The following table reports the change in volume per atom, density of states near the Fermi level and distance to the site's neighbours of 12 point defects in crystals that contain zinc. All values were computed at the PBE level with GPAW.

| crystal | crystal structure | defect | change in volume (%) | DOS within 0.4 eV of the Fermi level (states/eV per atom) | mean distance to neighbours (Å) |
|---|---|---|---|---|---|
| BaSrZn2Ge2 | P-6m2 | La-doped, cell of 24 atoms | -2.50 | 0.428 | 3.455 |
| CaZnCd | Ima2 | 25% Au | -2.21 | 0.556 | 3.092 |
| ZnPt | P4/mmm | 25% Pd | -0.33 | 0.212 | 2.751 |
| Li2ZnSi3 | P3m1 | As-doped, cell of 24 atoms | 1.04 | 0.204 | 2.702 |
| ZnCuSe2 | R3m | Ga-doped, cell of 28 atoms | 1.27 | 0.435 | 2.477 |
| ZnBe4Cu | F-43m | 25% Pt | 1.38 | 0.137 | 2.578 |
| ZnPt5P | P4/mmm | Se-doped, cell of 28 atoms | 1.51 | 0.384 | 2.535 |
| MnZn | CsCl type | Cd-doped, cell of 32 atoms | 1.79 | 0.604 | 2.708 |
| ZnCuS2 | P-4m2 | 12.5% In | 1.80 | 0.574 | 2.484 |
| ZnCu4 | I4/m | 25% Au | 2.01 | 0.293 | 2.663 |
| ZnAl4Cu | I422 | Ag-doped, cell of 24 atoms | 2.40 | 0.272 | 2.709 |
| LaZn2AlAs | P4/nmm | 25% Cd | 3.95 | 0.350 | 2.690 |

The density of states near the Fermi level and the distance to the site's neighbours appear to be unrelated in this table. The highest density of states near the Fermi level in the table is that of Cd-doped MnZn, at 0.604 states/eV per atom, whereas ZnBe4Cu with 25% Pt, at 0.137 states/eV per atom, has the lowest.